The table lists minimum direct gap, ionisation energy and electron affinity for 6 films with (010) faces. We compute all values with PW91 in SIESTA. Before these calculations, another method, r2SCAN, relaxes the crystal structures.

| crystal | crystal structure | film | minimum direct gap (eV) | ionisation energy (eV) | electron affinity (eV) |
|---|---|---|---|---|---|
| AlGaS3(010) | Cc | 9.6 Å | 2.1 | 6.235 | 4.185 |
| Cu2SnS3(010) | Cc | 11.6 Å | 0.3 | 4.837 | 4.571 |
| AlGaIn2Sb4(010) | Cm | 6.8 Å | 0.5 | 4.609 | 4.374 |
| Pb5Se2S3(010) | Immm | 9.2 Å | 1.0 | 4.517 | 3.565 |
| ScIn2Cu3O6(010) | C2/m | 9.8 Å | 0.8 | 4.462 | 3.679 |
| SrCaZn4P4(010) | C2/m | 8.0 Å | 1.5 | 3.787 | 2.306 |

For the electron affinity, Cu2SnS3(010) leads the table with 4.571 eV, and SrCaZn4P4(010) comes last with 2.306 eV. The table shows the electron affinity mostly following the ionisation energy: higher ionisation energy, larger electron affinity. AlGaS3(010) and Cu2SnS3(010) do not fit the tendency. With the higher ionisation energy (6.235 eV against 4.837 eV), AlGaS3(010) still has the smaller electron affinity (4.185 eV against 4.571 eV).